**Formation energy and volume per atom for crystals of space group C2**

Calculations with PBEsol in GPAW supplied the formation energy and volume per atom shown here for 13 crystals of space group C2. Mean atomic mass is not a calculated result but follows from the chemical formula. Not all of these crystals need be makeable, and calculations of this kind do not decide that. Some exist only on paper.

```json
[
  {"crystal": "Si3GeO8", "formation energy (eV/atom)": -2.4760, "mean atomic mass (u)": 23.74, "volume per atom (Å³)": 14.5},
  {"crystal": "Al6SbAs2P3", "formation energy (eV/atom)": -0.4236, "mean atomic mass (u)": 43.87, "volume per atom (Å³)": 22.6},
  {"crystal": "Al2Cu2SeS3", "formation energy (eV/atom)": -0.7754, "mean atomic mass (u)": 44.53, "volume per atom (Å³)": 18.9},
  {"crystal": "Ti2FeSeS2", "formation energy (eV/atom)": -1.0099, "mean atomic mass (u)": 49.11, "volume per atom (Å³)": 14.8},
  {"crystal": "Ti2GaSeS2", "formation energy (eV/atom)": -0.9137, "mean atomic mass (u)": 51.42, "volume per atom (Å³)": 16.2},
  {"crystal": "Al3GaRu2", "formation energy (eV/atom)": -0.6248, "mean atomic mass (u)": 58.80, "volume per atom (Å³)": 13.8},
  {"crystal": "CsRbLa2Si8", "formation energy (eV/atom)": -0.1848, "mean atomic mass (u)": 60.07, "volume per atom (Å³)": 23.6},
  {"crystal": "TaVSi2Ge2", "formation energy (eV/atom)": -0.3549, "mean atomic mass (u)": 72.22, "volume per atom (Å³)": 14.4},
  {"crystal": "Ba4Si5Ge3", "formation energy (eV/atom)": -0.4459, "mean atomic mass (u)": 75.64, "volume per atom (Å³)": 25.8},
  {"crystal": "Zn2Sn2As3P", "formation energy (eV/atom)": -0.1589, "mean atomic mass (u)": 77.99, "volume per atom (Å³)": 24.3},
  {"crystal": "Cd4Ge3SnAs8", "formation energy (eV/atom)": -0.0582, "mean atomic mass (u)": 86.60, "volume per atom (Å³)": 25.7},
  {"crystal": "Ga2Au2TeS3", "formation energy (eV/atom)": -0.3251, "mean atomic mass (u)": 94.65, "volume per atom (Å³)": 23.0},
  {"crystal": "Zn2Pb2As3P", "formation energy (eV/atom)": 0.0059, "mean atomic mass (u)": 100.11, "volume per atom (Å³)": 25.5}
]
```

Among all entries, Ba4Si5Ge3 shows the largest volume per atom (25.8 Å³) and Al3GaRu2 the smallest (13.8 Å³). Across the table, volume per atom mostly increases along with formation energy, so a higher formation energy tends to mean a larger volume per atom. For CsRbLa2Si8 (formation energy -0.1848 eV/atom, volume per atom 23.6 Å³) and Ba4Si5Ge3 (formation energy -0.4459 eV/atom, volume per atom 25.8 Å³), the tendency fails: the higher formation energy belongs to CsRbLa2Si8, yet its volume per atom is smaller. Of the entries, 4 contain arsenic. Their mean volume per atom is 24.5 Å³, against 18.3 Å³ for the remainder.